The table lists the electron affinity, ionisation energy and minimum direct gap of 10 films that contain sulfur, calculated with PBE in GPAW. The crystal structures were relaxed beforehand with PBEsol.

\begin{tabular}{lrrrrr}
\hline
crystal & crystal structure & film & electron affinity (eV) & ionisation energy (eV) & minimum direct gap (eV) \\
\hline
Na2PS3(110) & C2/m & 11.1 Å & 2.122 & 4.98 & 3.18 \\
ZnS(11-20) & wurtzite & 9.5 Å & 3.461 & 6.18 & 2.72 \\
Na2Zn2S3(010) & P2\_1/c & 3.5 Å & 2.161 & 4.74 & 2.57 \\
BaSrS2(110) & – & 8 Å, Ba at the surface & 1.438 & 3.53 & 2.11 \\
ZnHgS2(11-20) & P3m1 & 5.9 Å & 4.097 & 5.98 & 1.88 \\
Rb2S3(100) & Cmc2\_1 & 3.7 Å & 2.958 & 4.49 & 1.57 \\
SnS2(110) & I-42d & 10.2 Å & 4.943 & 6.48 & 1.54 \\
GaInS3(10-10) & R32 & 7.4 Å & 4.789 & 6.27 & 1.50 \\
In2S3(0001) & R-3c & 5.9 Å & 4.479 & 5.88 & 1.43 \\
TiS2(110) & I-42d & 9.5 Å & 5.233 & 6.46 & 1.24 \\
\hline
\end{tabular}

The largest minimum direct gap belongs to Na2PS3(110), at 3.18 eV. The smallest minimum direct gap belongs to TiS2(110), at 1.24 eV. A larger electron affinity mostly goes with a smaller minimum direct gap in this table. ZnS(11-20) has a larger electron affinity than BaSrS2(110) (3.461 eV against 1.438 eV). Its minimum direct gap is nevertheless larger: 2.72 eV against 2.11 eV. The mean minimum direct gap is 2.39 eV among the 3 crystals that contain zinc and 1.80 eV among the others.